For 7 crystals of the NiAs type that contain arsenic, the lattice parameter c and mean nearest-neighbour distance given below were calculated with SevenNet-0 using SevenNet.

| crystal | c (Å) | mean nearest-neighbour distance (Å) |
|---|---|---|
| NiAs | 5.031 | 2.450 |
| MnAs | 5.364 | 2.509 |
| VAs | 6.465 | 2.507 |
| GaAs | 6.468 | 2.707 |
| MoAs | 6.685 | 2.567 |
| ZrAs | 6.861 | 2.758 |
| LaAs | 7.618 | 3.114 |

The lattice parameter c and the mean nearest-neighbour distance tend to rise together: a larger lattice parameter c usually means a larger mean nearest-neighbour distance. For VAs and MnAs, the lattice parameter c is 6.465 Å and 5.364 Å, and the mean nearest-neighbour distance is 2.507 Å and 2.509 Å. Here the crystal with the larger lattice parameter c has the smaller mean nearest-neighbour distance, against the tendency. The largest lattice parameter c belongs to LaAs, at 7.618 Å. The smallest belongs to NiAs, at 5.031 Å.